### Films that contain cadmium and their mean nearest-neighbour distance and surface energy

For 9 films that contain cadmium, we calculated the mean nearest-neighbour distance and surface energy with PET-MAD-S 1.6 as implemented in UPET 0.3.1.

```json
[
  {"crystal": "CdSnTeSe(11-20)", "crystal structure": "R3m", "film": "6.4 Å", "mean nearest-neighbour distance (Å)": 2.73, "surface energy (J/m²)": 0.17},
  {"crystal": "ZnCdHgSe3(11-20)", "crystal structure": "P3m1", "film": "4.2 Å", "mean nearest-neighbour distance (Å)": 2.48, "surface energy (J/m²)": 0.26},
  {"crystal": "CdHgS2(100)", "crystal structure": "Pna2_1", "film": "7.2 Å", "mean nearest-neighbour distance (Å)": 2.46, "surface energy (J/m²)": 0.30},
  {"crystal": "MgCd2HgSe4(010)", "crystal structure": "Cm", "film": "4.3 Å", "mean nearest-neighbour distance (Å)": 2.55, "surface energy (J/m²)": 0.31},
  {"crystal": "CdS(10-10)", "crystal structure": "wurtzite", "film": "10.9 Å", "mean nearest-neighbour distance (Å)": 2.48, "surface energy (J/m²)": 0.41},
  {"crystal": "MgCdSe2(11-20)", "crystal structure": "P3m1", "film": "6.5 Å", "mean nearest-neighbour distance (Å)": 2.55, "surface energy (J/m²)": 0.45},
  {"crystal": "Li4CdP2(11-20)", "crystal structure": "R-3m", "film": "4.4 Å", "mean nearest-neighbour distance (Å)": 2.39, "surface energy (J/m²)": 0.50},
  {"crystal": "MgZn2CdS4(11-20)", "crystal structure": "P3m1", "film": "5.9 Å", "mean nearest-neighbour distance (Å)": 2.32, "surface energy (J/m²)": 0.52},
  {"crystal": "CdAu(11-20)", "crystal structure": "WC type", "film": "6.1 Å", "mean nearest-neighbour distance (Å)": 2.75, "surface energy (J/m²)": 0.60}
]
```

No consistent trend connects the surface energy with the mean nearest-neighbour distance in this table. The mean surface energy is 0.30 J/m² among the 4 crystals that contain selenium and 0.47 J/m² among the others. CdAu(11-20) shows the highest surface energy, 0.60 J/m². At the other end, CdSnTeSe(11-20) has the lowest surface energy, 0.17 J/m².